Point defects in crystals that contain antimony: change in volume per atom and distance to the site's neighbours

Using GPAW 26.7.0 with PBEsol, we computed the change in volume per atom and distance to the site's neighbours of 11 point defects in crystals that contain antimony. The table summarizes the results.

```
crystal,crystal structure,defect,change in volume (%),mean distance to neighbours (Å)
GaBSb2,R3m,25% Sn,3.07,2.73
AlGa2Sb2As,P3m1,"Si-doped, cell of 24 atoms",-2.27,2.42
Ga2In2SbAs3,R3m,"Hg-doped, cell of 32 atoms",0.72,2.61
AlGaSbAs,Pmm2,"Hg-doped, cell of 32 atoms",0.83,2.68
Al2GaInSbAs3,Pm,"Si-doped, cell of 32 atoms",-1.98,2.46
B3BiSbAs,P3m1,"Se-doped, cell of 24 atoms",1.01,2.26
In4SbAs3,P-42m,"16.7% Se, +3% biaxial strain in the (001) plane",1.16,2.77
MgAuSb,I-4m2,"25% Sn, −2% biaxial strain in the (001) plane",-0.96,2.76
Ga6SbAs5,P31m,"Cd-doped, cell of 36 atoms",0.83,2.58
Ge2BiSbTe5,Cm,"As-doped, cell of 36 atoms",-1.31,2.83
GaAlSb2,P-4m2,"Se-doped, cell of 32 atoms",-0.24,2.61
```

Here the change in volume per atom does not follow the distance to the site's neighbours in any obvious way. In this set, the change in volume per atom is largest for GaBSb2 with 25% Sn (3.07 %) and smallest for Si-doped AlGa2Sb2As (-2.27 %). For the 4 crystals that contain aluminium, the mean change in volume per atom is -0.92 %, compared with 0.65 % for all other entries.